Calculations with SevenNet-0+D3(BJ) in SevenNet 0.13.0 provided the transverse speed of sound, mean nearest-neighbour distance, bulk modulus and Young's modulus of 13 crystals that contain mercury, which are listed in the table below.

```
crystal	transverse speed of sound (km/s)	mean nearest-neighbour distance (Å)	bulk modulus (GPa)	Young's modulus (GPa)
HgTe (zinc blende)	0.917	2.840	39	18.47
CdHg4Te5 (I-4m2)	0.988	2.835	40	20.25
HgS (zinc blende)	0.991	2.566	53	20.91
HgCdTe2 (Cm)	1.092	2.829	40	22.59
ZnCd2HgTe4 (Cm)	1.179	2.735	41	24.49
ZnHg2Se3 (C2)	1.201	2.518	32	30.59
Cd2HgSeS2 (Imm2)	1.294	2.569	54	27.96
Zn2CdHgTe2Se2 (Cmm2)	1.372	2.577	49	32.57
Cd2HgF6 (C2/c)	1.423	2.358	85	41.37
AlHgAsSe (R3m)	1.715	2.462	58	49.58
Mg2HgSeS2 (Imm2)	1.835	2.485	52	40.76
Zn5HgSe2S4 (Cm)	2.069	2.375	67	60.52
Be2HgSeS2 (Imm2)	2.308	2.191	63	77.35
```

The highest transverse speed of sound in the table belongs to Be2HgSeS2 (2.308 km/s), the lowest to HgTe (0.917 km/s). For most pairs of crystals, the one with the higher transverse speed of sound also has the higher Young's modulus.

Cd2HgSeS2 and ZnHg2Se3 run against this tendency. Cd2HgSeS2 has the higher transverse speed of sound of the two (1.294 km/s and 1.201 km/s), while its Young's modulus is lower (27.96 GPa and 30.59 GPa). Averaged over the 7 crystals that contain selenium, the transverse speed of sound is 1.685 km/s. For the remaining crystals the mean is 1.098 km/s.